We begin with a table of 17 films that contain magnesium and their surface energy and mean nearest-neighbour distance. The values come from calculations with SevenNet-0, carried out in SevenNet.

| crystal | crystal structure | film | surface energy (J/m²) | mean nearest-neighbour distance (Å) |
|---|---|---|---|---|
| La2MgTiO6(010) | P2_1/c | 5.7 Å | 0.907 | 2.002 |
| Mg2Zn3Se2S3(11-20) | R3m | 7.9 Å | 0.417 | 2.372 |
| MgZn2(10-10) | P6_3/mmc | 8.9 Å | 0.657 | 2.711 |
| MgGeN2(100) | Pna2_1 | 8.2 Å | 1.553 | 1.869 |
| CaMg2(10-10) | P6_3/mmc | 10.8 Å | 0.394 | 3.235 |
| MgZnF4(100) | Cmmm | 10.1 Å | 0.466 | 2.002 |
| MgNi2Sn(110) | Heusler | 6.5 Å | 0.851 | 2.567 |
| Mg2V2O7(110) | C2/m | 10.1 Å | 0.520 | 1.798 |
| Li5Mg(10-10) | P-62m | 18.3 Å | 0.372 | 2.983 |
| MgCd3Te2Se2(11-20) | P3m1 | 6.8 Å | 0.214 | 2.672 |
| Mg2Sn(111) | antifluorite | 15.7 Å | 0.486 | 2.912 |
| Mg3Zn2O5(100) | C2/m | 4.4 Å | 2.220 | 1.901 |
| MgSnSb2(11-20) | R3m | 9.3 Å | 0.316 | 2.803 |
| MgSiN2(11-20) | R3m | 7.7 Å | 0.988 | 1.780 |
| MgZn2Te3(11-20) | P3m1 | 6.7 Å | 0.265 | 2.656 |
| MgZnCdO3(11-20) | P3m1 | 9.4 Å | 1.212 | 2.051 |
| MgGeO3(100) | Pnma | 7.7 Å | 1.157 | 1.883 |

Crystals with a higher surface energy tend to have a smaller mean nearest-neighbour distance. MgZnCdO3(11-20) and Mg2V2O7(110) are one example that goes against this tendency. MgZnCdO3(11-20) has the higher surface energy (1.212 J/m² against 0.520 J/m²), but its mean nearest-neighbour distance is larger: 2.051 Å against 1.798 Å. The mean nearest-neighbour distance ranges from 1.780 Å for MgSiN2(11-20) to 3.235 Å for CaMg2(10-10).